The table lists the density and lattice parameter b of 8 crystals of space group P2/m that contain cobalt. All values were calculated with PBE in SIESTA 5.4.2.

```
crystal	density (g/cm³)	b (Å)
Al3CoNi2	5.9	4.088
Co3NiTe4	8.4	3.987
CoPd2RuSi8	5.4	3.937
Ba2Mg3Hf2Co2	6.1	3.701
Zr4In5Co2	7.7	3.301
Co2PdPbO4	8.6	2.970
CoRhRu2	11.5	2.659
CoCu2Ag	9.2	2.623
```

Crystals with a larger lattice parameter b mostly have a lower density. Compare Co3NiTe4 and Ba2Mg3Hf2Co2. Co3NiTe4 has a larger lattice parameter b, 3.987 Å against 3.701 Å. Yet its density is higher, 8.4 g/cm³ against 6.1 g/cm³. Co3NiTe4 and CoPd2RuSi8 are close in lattice parameter b (3.987 Å and 3.937 Å). They are far apart in density (8.4 g/cm³ and 5.4 g/cm³). Whether all of these crystals can be made is not settled by these calculations. Some are only on paper.